## Mean nearest-neighbour distance and formation energy of crystals that contain germanium

For 15 crystals that contain germanium, the mean nearest-neighbour distance and formation energy are given in the following table. The values were obtained from calculations with SevenNet-0 in SevenNet. Unlike the other values, the mean atomic mass is not a calculated result. It is taken from the formula.

| crystal | mean atomic mass (u) | mean nearest-neighbour distance (Å) | formation energy (eV/atom) |
|---|---|---|---|
| YScSiGeO7 (P1) | 31.51 | 1.7814 | -2.923 |
| ZrSiGeSnO8 (I-4m2) | 36.55 | 1.7793 | -2.316 |
| SiGeO4 (P2_1/c) | 27.45 | 1.7983 | -2.126 |
| SiGeO4 (Pmmm) | 27.45 | 1.8304 | -2.103 |
| HfTiGe2O6 (Fm-3m) | 46.76 | 2.1257 | -2.060 |
| SiGeSnO6 (P2) | 35.05 | 1.7000 | -1.916 |
| MgGeO2 (R-3m) | 32.23 | 2.1842 | -1.573 |
| Zn2GeSnO6 (R3) | 41.81 | 1.9740 | -1.560 |
| LaAuGe (P6_3mc) | 136.17 | 2.8217 | -0.892 |
| PdIrSiGe (Pm) | 99.84 | 2.4439 | -0.554 |
| Pd2SiGe (P2_1/m) | 78.39 | 2.4856 | -0.506 |
| RuGe (P2_13) | 86.85 | 2.4609 | -0.350 |
| Co3PtSiGe (Pm) | 78.77 | 2.3482 | -0.346 |
| Si3Ge2Sn2C3 (R3m) | 50.30 | 2.1295 | 0.298 |
| GeC (wurtzite) | 42.32 | 1.9906 | 0.413 |

- The smallest mean nearest-neighbour distance in this set, 1.7000 Å, belongs to SiGeSnO6, and the largest mean nearest-neighbour distance, 2.8217 Å, belongs to LaAuGe.
- It can be seen that mean atomic mass and mean nearest-neighbour distance mostly rise together: the crystals with a higher mean atomic mass usually have a larger mean nearest-neighbour distance.
- The trend does not hold everywhere. Compared with SiGeO4 (Pmmm), SiGeSnO6 has a higher mean atomic mass (35.05 u against 27.45 u), but its mean nearest-neighbour distance is smaller (1.7000 Å against 1.8304 Å).
- A further exception is found for Zn2GeSnO6 and MgGeO2. The higher mean atomic mass is held by Zn2GeSnO6 (41.81 u against 32.23 u), yet its mean nearest-neighbour distance is smaller: 1.9740 Å compared with 2.1842 Å for MgGeO2.

Whether all of these crystals can be made is not shown by calculations of this kind, and some of them exist only on paper.